Table of maximum shift of a host atom and density of states near the Fermi level for point defects in crystals that contain nickel

Below are maximum shift of a host atom and density of states near the Fermi level of 10 point defects in crystals that contain nickel. We calculated them with VASP at the LDA level.

| crystal | crystal structure | defect | max. shift of a host atom (Å) | DOS within 0.4 eV of the Fermi level (states/eV per atom) |
|---|---|---|---|---|
| TiNi5 | F-43m | Ni-on-Ti antisite, cell of 24 atoms | 0.01 | 1.3 |
| Co3NiSi8 | Cmmm | Ni-on-Co antisite (site 1 of 2), cell of 24 atoms | 0.03 | 0.2 |
| NiRu | R-3m | Ni-on-Ru antisite, cell of 32 atoms | 0.04 | 1.4 |
| Co2NiSi6 | P-3m1 | Si vacancy (next to 1 Co and 3 Ni), cell of 35 atoms | 0.05 | 0.3 |
| Zr2Ni | I4/mcm | Ni vacancy, cell of 23 atoms | 0.08 | 1.1 |
| CoNiSi4 | R-3m | Ni vacancy, cell of 23 atoms | 0.08 | 0.3 |
| Al6NiRu | P-6m2 | Al vacancy (next to 3 Ru), cell of 31 atoms | 0.10 | 0.3 |
| Al3NiPd | P3m1 | Al-on-Pd antisite, cell of 30 atoms | 0.15 | 0.2 |
| Ni | fcc | Ni interstitial, cell of 28 atoms | 0.32 | 1.5 |
| Al5Ni2Cu2Pt | P3m1 | Al vacancy (next to 6 Al, 1 Cu and 4 Ni), cell of 29 atoms | 0.35 | 0.4 |

Of all entries, the Al vacancy in Al5Ni2Cu2Pt has the largest maximum shift of a host atom, 0.35 Å. The Ni-on-Ti antisite in TiNi5 has the smallest one, 0.01 Å. Sorting by maximum shift of a host atom does not bring any clear order into the density of states near the Fermi level. Among the entries, 3 contain aluminium. Their maximum shift of a host atom averages 0.20 Å, while the other crystals average 0.09 Å.